Below are mean nearest-neighbour distance, formation energy and net spin moment per atom of 12 crystals that contain manganese. The values come from PBE calculations run in Quantum ESPRESSO 7.5. Whether all of these crystals can be made is not settled by calculations of this kind. Some are known only on paper.

```
crystal            mean nearest-neighbour distance (Å)  formation energy (eV/atom)  net moment per atom (μB)
Mn6GaBi (P-6m2)                                  2.534                        0.24                       1.4
YMnS3 (P6_3/mmc)                                 2.442                       -1.27                       0.8
Ti2MnCdO6 (R3)                                   1.946                       -2.35                       0.5
MnZn4S5 (P3m1)                                   2.363                       -0.76                       0.5
BaSrMn2O6 (P-3m1)                                2.090                       -2.25                       0.6
Mn2SbAs (P-6m2)                                  2.605                       -0.10                       1.5
Mn2FePd9 (P4/mmm)                                2.751                       -0.20                       1.1
Mn2Al2GaGe (P4mm)                                2.556                       -0.20                       0.7
Na2MgMn3O8 (R-3m)                                1.975                       -1.87                       0.6
Mn2Fe4CoNi (Pmmm)                                2.461                        0.04                       2.1
BaSrMnSnO6 (P3m1)                                2.106                       -2.11                       0.3
Na2Mn2AsP (P4mm)                                 2.651                       -0.47                       0.0
```

Mn6GaBi has the highest formation energy, 0.24 eV/atom. Ti2MnCdO6 has the lowest, -2.35 eV/atom. In most pairs of crystals, the one with the higher formation energy also has the larger mean nearest-neighbour distance. Compare Mn2Fe4CoNi and Na2Mn2AsP: formation energy is 0.04 eV/atom and -0.47 eV/atom, mean nearest-neighbour distance is 2.461 Å and 2.651 Å. So Mn2Fe4CoNi has the higher formation energy but the smaller mean nearest-neighbour distance. Averaged over the 4 crystals that contain oxygen, formation energy is -2.15 eV/atom. Over the remaining crystals it is -0.34 eV/atom.